Table of band gap and effective electron mass for crystals that contain oxygen

Values of band gap and effective electron mass are given for 7 crystals that contain oxygen. They were obtained from r2SCAN+D4 calculations run in VASP 6.6.1. Structures: relaxed with r2SCAN+D3(BJ) prior to these calculations.

```
crystal    structure  band gap (eV)  electron mass (mₑ)
Bi4Te3O3         R3m          0.644                 0.2
BaSrTl4O4       P2/m          1.712                 0.3
MgCdH4O4        C2/m          3.088                 0.4
BiBrO           Pnma          3.106                 0.6
Sb2O3          Fd-3m          3.399                 0.6
HgH3CSO3        C2/c          3.506                 0.6
BaP2H4O4        Ccce          5.527                 0.7
```

BaP2H4O4 has the largest effective electron mass in the table, 0.7 mₑ. The smallest is that of Bi4Te3O3, 0.2 mₑ. Crystals with a larger band gap tend to have a larger effective electron mass.